# Computed mean nearest-neighbour distance, Debye temperature and elastic constant C33 for crystals that contain germanium

Below are 8 crystals that contain germanium with their mean nearest-neighbour distance, Debye temperature and elastic constant C33. All values were calculated with MACE-MPA-0 using MACE 0.3.16.

| crystal | structure | mean nearest-neighbour distance (Å) | elastic Debye temperature (K) | C33 (GPa) |
|---|---|---|---|---|
| In2CdGeBi4 | I-42m | 2.8496 | 107.4 | 35.7 |
| Be2GeSnAs4 | I-4 | 2.3442 | 321.1 | 106.3 |
| MgHgGe2As4 | I-4 | 2.5278 | 204.0 | 58.5 |
| CuGeBiSe | R3m | 2.5323 | 167.7 | 78.4 |
| ZrGeN2 | P4/mmm | 2.2731 | 398.3 | 232.5 |
| PbGeO3 | R32 | 2.0548 | 299.0 | 191.3 |
| NiPd2PtGe2 | P-4m2 | 2.4591 | 236.0 | 270.3 |
| HfCo6Si2Ge4 | P-6m2 | 2.4040 | 462.9 | 442.3 |

At 2.8496 Å, the mean nearest-neighbour distance of In2CdGeBi4 is the largest mean nearest-neighbour distance here. The smallest mean nearest-neighbour distance is that of PbGeO3, at 2.0548 Å. In most cases, the crystals with a higher Debye temperature show a smaller mean nearest-neighbour distance. Not every pair fits. The Debye temperature of HfCo6Si2Ge4 is higher than that of PbGeO3 (462.9 K against 299.0 K), and still the mean nearest-neighbour distance of HfCo6Si2Ge4 is larger (2.4040 Å against 2.0548 Å).